**Calculated ionisation energy and effective hole mass of sheets that contain sulfur**

In this exercise we examine 8 sheets that contain sulfur. The table reports their ionisation energy and effective hole mass, each calculated with r2SCAN+rVV10 as implemented in VASP 6.6.1. The geometries were not optimized anew: they had been relaxed beforehand with r2SCAN+D3(BJ).

| crystal | form | ionisation energy (eV) | hole mass (mₑ) |
|---|---|---|---|
| SnSeS | single layer | 6.49 | 0.398 |
| LuBiS2O | 2 layers | 4.92 | 0.087 |
| WS2 | 4 layers | 5.31 | 0.671 |
| Ga2SeS | 2 layers | 5.89 | 3.787 |
| PtSn2S6 | 2 layers | 6.61 | 0.505 |
| Mo2SeS3 | 2 layers | 5.24 | 0.955 |
| WMoS4 | 2 layers | 5.60 | 0.991 |
| HfSeS | 2 layers | 6.17 | 0.226 |

No consistent connection between the ionisation energy and the effective hole mass can be discerned in these data. Of the crystals in the table, Ga2SeS has the largest effective hole mass, at 3.787 mₑ, and LuBiS2O the smallest, at 0.087 mₑ.